The table below lists the effective electron mass and minimum direct gap of 8 crystals that contain zinc, calculated with PBE in SIESTA. All structures had been relaxed with PBEsol before these calculations were made.

```
crystal     structure  electron mass (mₑ)  minimum direct gap (eV)
MgZnCd2O4        P3m1               0.119                    0.428
Zn3CdO4            Cm               0.106                    0.478
Zn2Pb2Te3S         Pm               0.141                    0.572
Mg2ZnCdO4        P4mm               0.246                    2.168
MgZnSn2O6          R3               0.238                    2.170
ZnCdSiGeO6         R3               0.269                    2.537
ZnS              P3m1               0.183                    2.554
Ca3ZnF8          Cmmm               0.587                    5.990
```

Crystals with a larger minimum direct gap tend to have a larger effective electron mass as well. Compare ZnS and Mg2ZnCdO4: the minimum direct gap is 2.554 eV for ZnS and 2.168 eV for Mg2ZnCdO4, so ZnS has the larger minimum direct gap. Its effective electron mass, however, is smaller: 0.183 mₑ against 0.246 mₑ. Of all entries, Ca3ZnF8 has the largest minimum direct gap (5.990 eV) and MgZnCd2O4 the smallest (0.428 eV). Whether every crystal in the list can be made is not decided by such calculations. Some of them are purely hypothetical.